For this exercise, the densities of states near the Fermi level of 16 crystals of space group I4/mmm were calculated with PBEsol, using FLEUR MaX-R8.1, and collected in the table below. Before these calculations, the crystal structures had been relaxed with r2SCAN. The column for mean atomic mass did not come from the calculations. It was worked out from the formula.

| crystal | DOS within 0.2 eV of the Fermi level (states/eV per atom) | mean atomic mass (u) |
|---|---|---|
| CdPb2Te2Se | 0.130 | 143.5 |
| Zr4CN3 | 0.290 | 52.4 |
| SrAg2Si2 | 0.299 | 71.9 |
| Al2Ir | 0.337 | 82.1 |
| LaNi2B2C | 0.382 | 48.3 |
| Zn4Ni3Cu | 0.390 | 62.6 |
| NiCu3 | 0.467 | 62.3 |
| HfAu2 | 0.505 | 190.8 |
| TlCu2S2 | 0.575 | 79.1 |
| Nb3Pt4 | 0.644 | 151.3 |
| HfSi2 | 0.677 | 78.2 |
| Cr2Al | 0.855 | 43.7 |
| Cr2In | 0.925 | 72.9 |
| TiRu2CN2 | 1.101 | 48.3 |
| Ni8W | 1.226 | 72.6 |
| La2P | 1.308 | 102.9 |

In this set, the density of states near the Fermi level ranged from 0.130 states/eV per atom for CdPb2Te2Se to 1.308 states/eV per atom for La2P. In this table, the density of states near the Fermi level and the mean atomic mass showed no clear relation to each other.